## Crystals that contain barium: degree of spin polarisation near the Fermi level, volume per atom, density of states near the Fermi level and maximum atomic spin moment

This section collects degree of spin polarisation near the Fermi level, volume per atom, density of states near the Fermi level and maximum atomic spin moment for 7 crystals that contain barium. The values are results of PBE calculations carried out with CP2K.

| crystal | degree of spin polarisation (%) | volume per atom (Å³) | DOS within 0.2 eV of the Fermi level (states/eV per atom) | max. spin moment of an atom (μB) |
|---|---|---|---|---|
| Ba2SrIrO6 (Fm-3m) | 27.0 | 16.32 | 0.187 | 1.515 |
| Ba2CaIrO6 (Fm-3m) | 27.1 | 15.20 | 0.222 | 1.455 |
| Ba2ZnOsO6 (Fm-3m) | 96.8 | 13.83 | 0.461 | 1.301 |
| Ba2TiRuO6 (Fm-3m) | 88.7 | 13.25 | 0.244 | 1.395 |
| BaRuO3 (cubic perovskite) | 5.3 | 13.50 | 0.454 | 1.431 |
| BaCaFe2O6 (P4/mmm) | 14.4 | 11.79 | 0.212 | 3.143 |
| BaVO3 (cubic perovskite) | 55.6 | 12.63 | 0.382 | 1.010 |

Of all entries, Ba2SrIrO6 shows the lowest density of states near the Fermi level, 0.187 states/eV per atom, and Ba2ZnOsO6 the highest, 0.461 states/eV per atom. When the crystals are compared pairwise, the one with the higher density of states near the Fermi level mostly has the smaller maximum atomic spin moment. An exception is found in Ba2ZnOsO6 and BaVO3. The density of states near the Fermi level is 0.461 states/eV per atom for Ba2ZnOsO6 and 0.382 states/eV per atom for BaVO3, so Ba2ZnOsO6 has the higher density of states near the Fermi level, while its maximum atomic spin moment, 1.301 μB, is larger than that of BaVO3, 1.010 μB.

PBE usually gives volumes slightly larger than measured ones, and therefore densities that are slightly too low.